For 12 point defects in crystals that contain germanium, the table gives the maximum atomic spin moment and gap between filled and empty levels calculated with HSE06@PBE in GPAW. PBEsol was used beforehand to relax the crystal structures.

\begin{tabular}{lrrrr}
\hline
crystal & crystal structure & defect & max. spin moment of an atom (μB) & gap between filled and empty levels (eV) \\
\hline
Hf2SiGeO8 & I-4 & Nb-doped, cell of 24 atoms & 0.739 & 2.6 \\
GeO2 & P4\_12\_12 & F interstitial, cell of 25 atoms & 0.374 & 2.6 \\
GeC3O8 & C2 & 12.5\% N & 0.304 & 2.6 \\
Si3GeO8 & P-4 & N-doped, cell of 24 atoms & 0.287 & 2.9 \\
HfSiGe2O8 & Cmmm & 12.5\% N & 0.273 & 1.8 \\
Ge3N4 & P6\_3/m & 6.25\% C & 0.245 & 2.0 \\
Si3Ge3N8 & Cc & C-doped, cell of 28 atoms & 0.243 & 2.1 \\
Si5GeN8 & I-4 & N interstitial, cell of 29 atoms & 0.185 & 1.6 \\
Zr2SiGeO8 & P-4m2 & Sb-doped, cell of 24 atoms & 0.181 & 1.9 \\
SiGeO4 & C222\_1 & Bi-doped, cell of 24 atoms & 0.173 & 1.6 \\
Si2GeO6 & C2 & Bi-doped, cell of 36 atoms & 0.150 & 1.5 \\
SiGeN2O & P2\_1 & N vacancy (next to 1 Ge and 2 Si), cell of 29 atoms & 0.139 & 1.3 \\
\hline
\end{tabular}

Crystals with a larger gap between filled and empty levels mostly have a larger maximum atomic spin moment as well. Against the tendency, N-doped Si3GeO8 has a larger gap between filled and empty levels than Nb-doped Hf2SiGeO8 (2.9 eV against 2.6 eV) and still a maximum atomic spin moment that is smaller, 0.287 μB against 0.739 μB.